Calculations with PBE+rVV10L in VASP 6.6.1 provided the volume per atom, minimum optical phonon frequency and density of 15 crystals of two elements, which are listed in the table below.

| crystal | structure | volume per atom (Å³) | min. optical phonon at Γ (cm⁻¹) | density (g/cm³) |
|---|---|---|---|---|
| La3In | Cu3Au type | 32.02 | 38.91 | 6.892 |
| Mg2Sn | antifluorite | 26.24 | 186.97 | 3.530 |
| HfSe2 | CdI2 type | 25.40 | 92.48 | 7.333 |
| AuSn3 | Cu3Au type | 24.53 | 19.56 | 9.362 |
| Si5Sn | P3m1 | 22.60 | 63.65 | 3.174 |
| SnO | P4/nmm | 17.86 | 109.79 | 6.261 |
| Ag3Au | Cu3Au type | 17.42 | 98.30 | 12.405 |
| Al2Pt | antifluorite | 17.40 | 233.02 | 7.924 |
| TaAl | P4/mmm | 16.72 | 213.95 | 10.323 |
| TiAl | P4/mmm | 16.11 | 266.20 | 3.857 |
| TiSi | Cmmm | 14.51 | 130.62 | 4.346 |
| AlCu | P4/mmm | 13.46 | 229.13 | 5.585 |
| LiRh | WC type | 13.22 | 179.47 | 6.899 |
| CoSi2 | fluorite | 12.75 | 329.59 | 4.998 |
| YB2 | P6/mmm | 12.02 | 350.71 | 5.091 |

The highest minimum optical phonon frequency in the table belongs to YB2 (350.71 cm⁻¹), the lowest to AuSn3 (19.56 cm⁻¹). Crystals with a higher minimum optical phonon frequency tend to have a smaller volume per atom. The trend does not hold for Mg2Sn and Ag3Au. Although the minimum optical phonon frequency of Mg2Sn is higher, at 186.97 cm⁻¹ compared with 98.30 cm⁻¹, its volume per atom is larger: 26.24 Å³ against 17.42 Å³. A mean minimum optical phonon frequency of 94.99 cm⁻¹ is found for the 4 crystals that contain tin, compared with 196.58 cm⁻¹ for the rest.